Calculations with PBE+D3(BJ) in SIESTA provided the maximum zone-centre phonon frequency without LO shift, elastic constant C12 and minimum direct gap of 14 crystals of three elements, which are listed in the table below.

| crystal | structure | max. phonon at Γ, no LO shift (cm⁻¹) | C12 (GPa) | minimum direct gap (eV) |
|---|---|---|---|---|
| RbLaCl4 | R-3m | 244.4 | 24 | 4.06 |
| Mg2PCl | R3m | 400.2 | 44 | 0.35 |
| Li2CuBr3 | P-3m1 | 383.8 | 24 | 2.41 |
| Na6BiSb | P-6m2 | 211.7 | 14 | 0.17 |
| Mg2BiCl | R3m | 274.0 | 37 | 0.24 |
| ZnSnO2 | P4mm | 514.5 | 91 | 1.66 |
| Ga2TeSe | P-3m1 | 293.4 | 21 | 0.37 |
| BiSbI6 | R3 | 155.6 | 9 | 2.14 |
| SiSnC2 | P6_3mc | 877.6 | 83 | 2.41 |
| ZnSiN2 | R-3m | 734.5 | 123 | 3.01 |
| Mg3Ag2S4 | P-43m | 341.9 | 45 | 1.32 |
| Mg3Ag2Te4 | P-43m | 271.0 | 37 | 1.07 |
| Rb3BrCl2 | P-6m2 | 164.6 | 14 | 4.42 |
| Mg2AsCl | P3m1 | 355.7 | 37 | 1.37 |

The elastic constant C12 ranges from 9 GPa for BiSbI6 to 123 GPa for ZnSiN2. In general, a higher elastic constant C12 goes with a higher maximum zone-centre phonon frequency without LO shift, although the trend is not strict.

The trend does not hold for Mg2BiCl and Li2CuBr3. Although the elastic constant C12 of Mg2BiCl is higher, at 37 GPa compared with 24 GPa, its maximum zone-centre phonon frequency without LO shift is lower: 274.0 cm⁻¹ against 383.8 cm⁻¹. The trend also fails for Mg3Ag2Te4 relative to Ga2TeSe. Although the elastic constant C12 of Mg3Ag2Te4, at 37 GPa, is higher than the 21 GPa of Ga2TeSe, the maximum zone-centre phonon frequency without LO shift of Mg3Ag2Te4 is lower, with 271.0 cm⁻¹ compared with 293.4 cm⁻¹.